Calculated maximum gap near the Fermi level, maximum atomic spin moment, change in volume per atom and distance to the site's neighbours of magnesium-doped crystals

Table entries give the maximum gap near the Fermi level, maximum atomic spin moment, change in volume per atom and distance to the site's neighbours for 7 magnesium-doped crystals. These values come from PBEsol calculations carried out in the unnamed plane-wave code.

```
crystal    crystal structure                      defect  max. gap near the Fermi level (eV)  max. spin moment of an atom (μB)  change in volume (%)  mean distance to neighbours (Å)
TiO2                I4_1/amd  Mg-doped, cell of 30 atoms                                 2.1                             0.171                   1.0                            2.050
LuAlGa2O6                 R3  Mg-doped, cell of 40 atoms                                 3.4                             0.071                   1.8                            2.060
Li6BrClO2             P4/mmm  Mg-doped, cell of 30 atoms                                 3.4                             0.045                   4.8                            1.976
ZrO2                  P2_1/c  Mg-doped, cell of 24 atoms                                 3.4                             0.452                  −0.4                            2.187
Na4TiP2O9               Cmme  Mg-doped, cell of 32 atoms                                 3.6                             0.377                  −2.0                            2.106
YAlO3                    R32  Mg-doped, cell of 40 atoms                                 4.1                             0.085                   1.2                            2.140
SiO2                  P3_221  Mg-doped, cell of 27 atoms                                 4.6                             0.357                   9.3                            1.914
```

The distance to the site's neighbours ranges from 1.914 Å for Mg-doped SiO2 to 2.187 Å for Mg-doped ZrO2. The change in volume per atom and the distance to the site's neighbours tend to move in opposite directions. Mg-doped LuAlGa2O6 and Mg-doped TiO2 run against this tendency. Mg-doped LuAlGa2O6 has the larger change in volume per atom (1.8 % against 1.0 %), yet its distance to the site's neighbours is larger (2.060 Å against 2.050 Å).